## Calculated values of volume per atom and minimum direct gap: crystals that contain niobium

Listed here are 13 crystals that contain niobium together with their volume per atom and minimum direct gap, as calculated in the unnamed code at the PBE level. As PBE generally overestimates volumes slightly, the densities given here are likely to be a little too low. These calculations say nothing about whether every crystal listed can be made, and some of them exist only on paper.

```
crystal	volume per atom (Å³)	minimum direct gap (eV)
LaYNb2O8 (C2)	13.5	3.833
Lu4NbAlO10 (Cc)	14.5	3.561
Sr3MgNb2O9 (P-3m1)	13.2	3.016
Ba3CaNb2O9 (P-3m1)	15.1	2.959
TaNbAl2N4O2 (P1)	16.6	2.940
Li2TaNbO6 (P4/m)	11.6	2.413
AgNbO3 (C2/c)	17.2	2.380
Sc2TaNbO8 (Cmmm)	12.1	2.306
CsCa2Nb3O10 (P4/mmm)	15.0	2.112
TaNbO5 (Immm)	14.1	2.063
LuNbO4 (P-4m2)	11.5	2.010
Ba2NbGaO6 (Pmm2)	13.7	1.613
Nb2Pd3Te8 (Pbam)	28.9	0.263
```

Nb2Pd3Te8 has the largest volume per atom in the table, at 28.9 Å³, while LuNbO4 has the smallest, at 11.5 Å³. The minimum direct gap and the volume per atom do not appear to be related in any consistent way here.